## The formation energy and volume per atom of crystals that contain oxygen from calculation

Calculations with vdW-DF in SIESTA gave the formation energy and volume per atom for 11 crystals that contain oxygen, which are tabulated below.

| crystal | formation energy (eV/atom) | volume per atom (Å³) |
|---|---|---|
| CsReO4 (I4_1/amd) | -2.248 | 22.62 |
| CsRbK2Br2N2O16 (C222) | -0.462 | 17.26 |
| VWO5 (I4mm) | -2.278 | 17.13 |
| WMoO6 (P4mm) | -2.214 | 14.92 |
| Ti2GePbO6 (I4mm) | -2.479 | 14.60 |
| WMoO5 (Amm2) | -2.188 | 13.78 |
| IrWO5 (Amm2) | -1.541 | 13.71 |
| RuWO5 (Amm2) | -1.739 | 13.57 |
| LaTiO3 (I4/mcm) | -3.480 | 12.84 |
| ReO2 (rutile) | -1.537 | 11.25 |
| ZrCO4 (I4_1/amd) | -2.331 | 9.93 |

Among these crystals, the formation energy was highest for CsRbK2Br2N2O16, with -0.462 eV/atom, and lowest for LaTiO3, with -3.480 eV/atom. The values gave no indication of a clear link between the volume per atom and the formation energy. The crystals CsRbK2Br2N2O16 and VWO5 had nearly the same volume per atom (17.26 Å³ and 17.13 Å³) but clearly different values of formation energy (-0.462 eV/atom and -2.278 eV/atom).